For 10 crystals that contain chlorine, the effective hole mass and minimum direct gap were calculated in GPAW with LDA. The results are tabulated here. Before these calculations, each structure was relaxed with PBE+D3(BJ).

\begin{tabular}{lrrr}
\hline
crystal & structure & hole mass (mₑ) & minimum direct gap (eV) \\
\hline
SiPCl & Ima2 & 1.01 & 1.503 \\
MgZnCl4 & P2/m & 1.33 & 4.157 \\
Ag4I3Cl & P3m1 & 0.57 & 0.853 \\
Mg2ZnCl6 & C2/m & 1.50 & 4.548 \\
ZrTiN2Cl2 & P2/m & 0.78 & 1.518 \\
AlGaCl6 & C2 & 1.61 & 3.594 \\
CdCl2 & Ibam & 1.10 & 2.787 \\
Br2Cl3F3 & Cm & 3.02 & 1.576 \\
LiYNCl & R3m & 1.74 & 3.372 \\
BeCl2 & Ibam & 3.08 & 6.430 \\
\hline
\end{tabular}

BeCl2 has the largest effective hole mass in the table (3.08 mₑ), and Ag4I3Cl has the smallest effective hole mass (0.57 mₑ). In most cases, the effective hole mass is larger where the minimum direct gap is larger. MgZnCl4 has a larger minimum direct gap than Br2Cl3F3 (4.157 eV against 1.576 eV). Its effective hole mass is nevertheless smaller: 1.33 mₑ against 3.02 mₑ.